For 9 crystals that contain scandium, the effective electron mass and band gap were calculated with PBEsol using VASP, and the results are collected below. Before the property calculations, each structure was relaxed with PBE. Mean atomic masses follow directly from the formulas and are not calculation results.

```
crystal           electron mass (mₑ)  band gap (eV)  mean atomic mass (u)
Sc2AlGaN4 (Pmm2)                0.80           1.33                 30.33
YScAlN3 (Cc)                    0.88           2.24                 33.81
ScAlInN3 (Cc)                   0.43           2.25                 38.13
LaYSc2O6 (P3m1)                 1.04           3.48                 41.37
Sc3BiO6 (R3)                    1.33           3.02                 43.98
ScGaIn2O6 (R3)                  0.27           2.17                 44.03
ScInN2 (Amm2)                   0.36           0.79                 46.95
ScInN2 (Cmmm)                   0.17           0.98                 46.95
ScAlAs2 (R3m)                   0.91           1.27                 55.45
```

Of all entries, Sc3BiO6 has the largest effective electron mass, at 1.33 mₑ, and ScInN2 (Cmmm) the smallest effective electron mass, at 0.17 mₑ. Crystals with a larger effective electron mass tend to have a larger band gap as well.

ScAlAs2 runs against this trend: its effective electron mass is larger than that of ScAlInN3 (0.91 mₑ against 0.43 mₑ), yet its band gap is smaller (1.27 eV against 2.25 eV). Grouping the crystals by whether they contain indium gives a mean effective electron mass of 0.31 mₑ for the 4 that do and 0.99 mₑ for the others.